The table below lists the maximum zone-centre phonon frequency without LO shift, elastic constant C11, formation energy and elastic constant C12 of 13 crystals of four elements, all calculated with PBEsol in the unnamed plane-wave code.

| crystal | structure | max. phonon at Γ, no LO shift (cm⁻¹) | C11 (GPa) | formation energy (eV/atom) | C12 (GPa) |
|---|---|---|---|---|---|
| ZnSnAsP | R3m | 320 | 120.89 | -0.1389 | 45.12 |
| Ag2HgGeSe4 | I-42m | 259 | 67.34 | -0.1718 | 50.10 |
| LiInAuSn | F-43m | 230 | 66.95 | -0.2382 | 67.03 |
| NbVRuC | P-6m2 | 674 | 400.00 | -0.3618 | 201.98 |
| Zn2Cd3Te3S2 | R3m | 308 | 72.29 | -0.4416 | 36.81 |
| KNaAl2Te4 | I422 | 335 | 33.41 | -0.7023 | 18.07 |
| Zr3HfAl2C2 | P3m1 | 593 | 281.16 | -0.7188 | 67.74 |
| TiTa2NbC4 | I-4m2 | 663 | 723.56 | -0.7749 | 121.14 |
| HfNb2WN4 | P-6m2 | 653 | 606.01 | -1.1229 | 206.28 |
| AlInCu2O4 | P-3m1 | 747 | 199.64 | -1.5351 | 85.96 |
| Zr2TiNbN4 | P4/mmm | 559 | 601.79 | -1.6955 | 135.02 |
| KLi2AsO4 | I-42m | 771 | 112.82 | -1.8713 | 48.03 |
| Sr2NbAlO6 | P4/mmm | 757 | 359.18 | -3.0482 | 96.34 |

Crystals with a higher elastic constant C12 mostly have a higher elastic constant C11 as well. LiInAuSn and ZnSnAsP go against this. Although LiInAuSn has the higher elastic constant C12 of the two, 67.03 GPa against 45.12 GPa, its elastic constant C11 is lower, 66.95 GPa against 120.89 GPa. If we split the table, the 5 crystals that contain niobium come to a mean elastic constant C11 of 538.11 GPa, compared with 119.31 GPa for the others. Of the crystals in the table, TiTa2NbC4 has the highest elastic constant C11, at 723.56 GPa, and KNaAl2Te4 has the lowest elastic constant C11, at 33.41 GPa.